**Computed surface energy and mean nearest-neighbour distance, films that contain tellurium**

This table collects surface energy and mean nearest-neighbour distance for 8 films that contain tellurium, all obtained from PET-OMat-S calculations in UPET 0.3.1.

```json
[
  {"crystal": "Ge2Sb2Te5(010)", "crystal structure": "Cm", "film": "6.1 Å", "surface energy (J/m²)": 0.056, "mean nearest-neighbour distance (Å)": 2.7871},
  {"crystal": "MgZnTe2(110)", "crystal structure": "I-42d", "film": "20.0 Å", "surface energy (J/m²)": 0.271, "mean nearest-neighbour distance (Å)": 2.6945},
  {"crystal": "AlCuTe2(110)", "crystal structure": "I-42d", "film": "10.8 Å", "surface energy (J/m²)": 0.324, "mean nearest-neighbour distance (Å)": 2.5765},
  {"crystal": "PdTeSe(010)", "crystal structure": "C2/m", "film": "7.9 Å", "surface energy (J/m²)": 0.639, "mean nearest-neighbour distance (Å)": 2.5429},
  {"crystal": "NiTe2(10-10)", "crystal structure": "CdI2 type", "film": "16.6 Å", "surface energy (J/m²)": 0.428, "mean nearest-neighbour distance (Å)": 2.5517},
  {"crystal": "PtTeSe(11-20)", "crystal structure": "P3m1", "film": "5.9 Å", "surface energy (J/m²)": 0.659, "mean nearest-neighbour distance (Å)": 2.5321},
  {"crystal": "Cd3TeSe2(11-20)", "crystal structure": "P3m1", "film": "6.6 Å", "surface energy (J/m²)": 0.242, "mean nearest-neighbour distance (Å)": 2.6706},
  {"crystal": "SnPb2Te2Se(10-10)", "crystal structure": "P-3m1", "film": "15.7 Å", "surface energy (J/m²)": 0.280, "mean nearest-neighbour distance (Å)": 3.0145}
]
```

Most crystals with a larger mean nearest-neighbour distance show a lower surface energy. One exception is SnPb2Te2Se(10-10) against Cd3TeSe2(11-20): SnPb2Te2Se(10-10) has the larger mean nearest-neighbour distance (3.0145 Å against 2.6706 Å), yet its surface energy is higher (0.280 J/m² against 0.242 J/m²). The extremes of mean nearest-neighbour distance are 3.0145 Å for SnPb2Te2Se(10-10) and 2.5321 Å for PtTeSe(11-20).